# Table of effective electron masses for crystals that contain oxygen

Using revPBE as implemented in VASP, the effective electron masses were computed for 13 crystals that contain oxygen. The table summarizes these values. The crystal structures were relaxed beforehand with a different method, PBE. The mean atomic mass is derived from the composition given by the formula, not from any calculation.

| crystal | structure | mean atomic mass (u) | electron mass (mₑ) |
|---|---|---|---|
| InAu7O4 | C2/m | 130 | 0.73 |
| ScAlGa2O6 | R3 | 31 | 0.38 |
| Ba2TiSnO6 | P4/mmm | 54 | 0.39 |
| CsRbP2H4O8 | Pm | 26 | 0.51 |
| SrSc2ZrO6 | R32 | 36 | 0.73 |
| Ba2ZrTiO6 | P4/mmm | 51 | 0.65 |
| LaTaPb2O6 | C2/m | 83 | 0.38 |
| Ba2HfTiO6 | P4/mmm | 60 | 0.70 |
| SrSc2TiO6 | R32 | 32 | 1.19 |
| Ba2TiPbO6 | P4/mmm | 63 | 0.28 |
| LaTaSn2O6 | C2/m | 65 | 0.42 |
| LaMg2TaO6 | C2/m | 46 | 0.61 |
| LaHf2CuO6 | P4/mmm | 66 | 0.44 |

In this set, SrSc2TiO6 stands at the top in effective electron mass, with 1.19 mₑ, and Ba2TiPbO6 at the bottom, with 0.28 mₑ. Knowing the effective electron mass of a crystal in this table does not allow a reliable guess at its mean atomic mass. Of the crystals listed, 3 contain scandium. Their mean effective electron mass is 0.77 mₑ, while the mean for all others is 0.51 mₑ.